I ran PBEsol calculations in VASP for 16 aluminium-doped crystals, and the table collects the resulting distance to the site's neighbours and change in volume per atom.

| crystal | crystal structure | defect | mean distance to neighbours (Å) | change in volume (%) |
|---|---|---|---|---|
| NaBeSb | P6_3/mmc | Al-doped, −1.6% biaxial strain in the (0001) plane, cell of 24 atoms | 2.507 | 1.5 |
| MgZn2O3 | P2_1/m | Al-doped, cell of 24 atoms | 1.971 | 1.2 |
| ZrBeSi | P6_3/mmc | Al-doped, cell of 24 atoms | 2.208 | 1.1 |
| ZrSiC2 | P6_3mc | Al-doped, cell of 32 atoms | 2.060 | 0.9 |
| Ni | fcc | Al-doped, cell of 27 atoms | 2.462 | 0.6 |
| TiPdSi2 | Pmn2_1 | Al-doped, cell of 32 atoms | 2.698 | 0.4 |
| Mg2ZnS3 | P-3m1 | Al-doped, cell of 24 atoms | 2.483 | 0.3 |
| GaP | zinc blende | Al-doped, cell of 32 atoms | 2.361 | 0.2 |
| MgZnO2 | Pmc2_1 | Al-doped, cell of 32 atoms | 1.803 | 0.1 |
| ZnHgSe2 | R3m | Al-doped, −1% biaxial strain in the (0001) plane, cell of 28 atoms | 2.411 | -0.4 |
| Ba2TiPbO6 | P4mm | Al-doped, cell of 40 atoms | 1.885 | -0.5 |
| Pb4TeSe3 | Pm-3m | Al-doped, cell of 32 atoms | 2.983 | -0.5 |
| KMnF3 | cubic perovskite | Al-doped, cell of 40 atoms | 1.838 | -0.7 |
| Si3Sn | P3m1 | Al-doped, cell of 36 atoms | 2.426 | -0.9 |
| CdAs2 | I4_122 | Al-doped, cell of 24 atoms | 2.569 | -1.3 |
| TlPbI3 | Cmcm | Al-doped, cell of 30 atoms | 2.932 | -2.5 |

Of all the entries, Al-doped Pb4TeSe3 comes out with the largest distance to the site's neighbours (2.983 Å) and Al-doped MgZnO2 with the smallest (1.803 Å). The distance to the site's neighbours does not say much about the change in volume per atom here. The two do not follow any clear pattern. Averaged over the 3 entries that contain oxygen, the distance to the site's neighbours is 1.886 Å, compared with 2.457 Å for the remaining ones.